Calculations were carried out with the unnamed code at the HSE06 level for 11 crystals that contain ruthenium. The maximum atomic spin moments obtained are listed below. Prior to these calculations, the structures were relaxed with PBEsol. The mean atomic mass is not a result of the calculations but follows directly from the chemical formula.

```
crystal,structure,max. spin moment of an atom (μB),mean atomic mass (u)
Ba2ZrRuO6,Fm-3m,1.18,56.29
NaRuO2,R-3m,0.69,39.01
NbRuO4,Cmmm,0.62,43.00
Sr3ZrHfRuO9,P3m1,1.17,51.84
RuSn,P6/mmm,0.75,109.89
Ba2TaRuO6,P4/mmm,0.67,65.27
Fe2RuSn3,Imma,2.97,94.81
NbRu2PbO6,P4/mmm,0.76,59.82
Ru2SnPb3O9,P4/mmm,1.08,72.43
SrCaRu2O6,P4_2/mcm,1.14,42.58
SrRuO3,Imma,1.14,47.34
```

No systematic dependence of the mean atomic mass on the maximum atomic spin moment can be discerned from these data. Among the crystals listed, the maximum atomic spin moment is largest for Fe2RuSn3, at 2.97 μB, and smallest for NbRuO4, at 0.62 μB.